## Minimum direct gaps of crystals that contain germanium

For 17 crystals that contain germanium, we calculated the minimum direct gaps with optB88-vdW, using CP2K. The results are collected in the table below. Relaxation of the crystal structures had been carried out earlier, with PBEsol. The column for the mean atomic mass is derived from the formula rather than from the calculations.

```
crystal       structure  mean atomic mass (u)  minimum direct gap (eV)
Ti2Pt2SiGe          R3m                  97.8                    1.252
SiGe        zinc blende                  50.4                    1.547
SiGe               C2/m                  50.4                    0.889
SiGe           P6_3/mmc                  50.4                    0.737
SiGe                 Cc                  50.4                    0.760
SiGe           wurtzite                  50.4                    0.543
ZnCu2GeS4         I-42m                  49.2                    0.354
ZrHfTiGeO8          I-4                  43.2                    3.433
Si2Ge              C2/m                  42.9                    1.196
Ge3N4              P31c                  39.1                    2.393
Si3GeSnC3            C2                  39.0                    0.675
Si4Ge               R3m                  37.0                    1.362
GeSiC2              R3m                  31.2                    2.917
SiGeN2O            P2_1                  28.9                    3.767
Si4GeC5            P3m1                  24.5                    3.111
Si5GeC6            P3m1                  23.8                    3.318
Si3GeO8            Immm                  23.7                    3.845
```

- The values of the minimum direct gap span a range between ZnCu2GeS4, at 0.354 eV, and Si3GeO8, at 3.845 eV.
- Crystals with a higher mean atomic mass tend to have a smaller minimum direct gap, although the trend is not strict.
- Compared with Si3GeSnC3, SiGe (zinc blende) has a higher mean atomic mass (50.4 u versus 39.0 u) but a minimum direct gap that is larger (1.547 eV versus 0.675 eV), contrary to the general tendency.

These results do not indicate whether the crystals can all be made. Some of them have so far existed only on paper.